Defect formation energy and gap between filled and empty levels for point defects in crystals that contain molybdenum

Each row is one of 8 point defects in crystals that contain molybdenum. The columns hold defect formation energy and gap between filled and empty levels. The values come from PBEsol calculations run in VASP 6.6.1.

| crystal | crystal structure | defect | defect formation energy (eV) | gap between filled and empty levels (eV) |
|---|---|---|---|---|
| Ba2ZnMoO6 | Fm-3m | Zn-on-Mo antisite, cell of 40 atoms | 9.47 | 0.00 |
| WMo2Se6 | – | Se-on-Mo antisite (site 1 of 2), sheet, cell of 27 atoms | 5.24 | 0.10 |
| WMo2Si6 | C222 | Si-on-W antisite, cell of 36 atoms | 4.32 | 0.00 |
| MoTe4Br | – | Mo vacancy, sheet, cell of 35 atoms | 2.40 | 0.82 |
| TlMo3Te3 | P6_3/m | Te-on-Mo antisite, cell of 28 atoms | 1.99 | 0.14 |
| W2MoSi6 | C222 | W-on-Mo antisite, cell of 36 atoms | 0.61 | 0.00 |
| WMo2S6 | – | W-on-Mo antisite, sheet, cell of 36 atoms | 0.21 | 1.76 |
| Mo3Se2S4 | – | S-on-Se antisite (site 2 of 2), sheet, cell of 27 atoms | −0.39 | 1.72 |

The gaps between filled and empty levels mostly run against the defect formation energies. A crystal with a higher defect formation energy usually has a smaller gap between filled and empty levels. The Se-on-Mo antisite in WMo2Se6 and the W-on-Mo antisite in W2MoSi6 are one exception to this. The defect formation energy of the Se-on-Mo antisite in WMo2Se6 is higher (5.24 eV against 0.61 eV). Its gap between filled and empty levels is larger (0.10 eV against 0.00 eV). The defects here are neutral. Atoms are exchanged with the pure elements in computing their energies.